Lattice parameter a and basal-plane Drude plasma energy, crystals of space group P-62m

For 10 crystals of space group P-62m, lattice parameter a and basal-plane Drude plasma energy as calculated with PBEsol using VASP 6.6.1.

| crystal | a (Å) | basal-plane Drude plasma energy (eV) |
|---|---|---|
| NaLi5 | 5.54 | 5.82 |
| Mg5Zn | 5.37 | 6.43 |
| TaN | 5.18 | 3.25 |
| AlAg5 | 4.94 | 7.00 |
| InPd5 | 4.81 | 4.90 |
| Pt5Mo | 4.78 | 4.36 |
| PtRu2 | 4.71 | 5.33 |
| AlRu5 | 4.65 | 4.37 |
| InCu5 | 4.58 | 7.56 |
| CoRu2 | 4.54 | 4.21 |

Of all entries, InCu5 has the highest basal-plane Drude plasma energy and TaN the lowest basal-plane Drude plasma energy, with 7.56 eV and 3.25 eV. Basal-plane Drude plasma energy and lattice parameter a show no clear relation in this table.